# Formation energy and mean nearest-neighbour distance for crystals of space group Pmm2

This table gives the formation energy and mean nearest-neighbour distance of 13 crystals of space group Pmm2. Every value was computed with MACE-MPA-0 using MACE.

| crystal | formation energy (eV/atom) | mean nearest-neighbour distance (Å) |
|---|---|---|
| CoRu3 | 0.09 | 2.6078 |
| Cu6Ag6Sn3Sb | 0.07 | 2.7875 |
| RhRu3 | 0.01 | 2.6667 |
| ZrHf3 | 0.00 | 3.1389 |
| IrRu3 | -0.04 | 2.6772 |
| Pt2WMo | -0.29 | 2.7264 |
| HfTi2MoSi4 | -0.43 | 2.5632 |
| Zr3Ti4TaSi8 | -0.50 | 2.6228 |
| ScInN2 | -0.82 | 2.2723 |
| SnPbBi2O6 | -1.32 | 2.1554 |
| Sr2NbBiO6 | -2.51 | 2.1131 |
| BaCaTi2O6 | -3.24 | 2.0223 |
| BaCaZr2O6 | -3.34 | 2.1874 |

Values of mean nearest-neighbour distance range from 2.0223 Å for BaCaTi2O6 up to 3.1389 Å for ZrHf3. Sorting by formation energy shows a tendency: the higher the formation energy, the larger the mean nearest-neighbour distance, with some departures. CoRu3 and Pt2WMo run against this tendency: CoRu3 has the higher formation energy of the two (0.09 eV/atom against -0.29 eV/atom), yet its mean nearest-neighbour distance is smaller (2.6078 Å against 2.7264 Å). The comparison of Sr2NbBiO6 with BaCaZr2O6 runs against the tendency too: formation energy is -2.51 eV/atom for Sr2NbBiO6 and -3.34 eV/atom for BaCaZr2O6, so Sr2NbBiO6 has the higher formation energy, but mean nearest-neighbour distance is 2.1131 Å for Sr2NbBiO6 and 2.1874 Å for BaCaZr2O6, which makes it smaller for Sr2NbBiO6. For CoRu3 2.6078 Å, RhRu3 2.6667 Å, IrRu3 2.6772 Å, where one element moves down its group, the mean nearest-neighbour distance goes up at every step.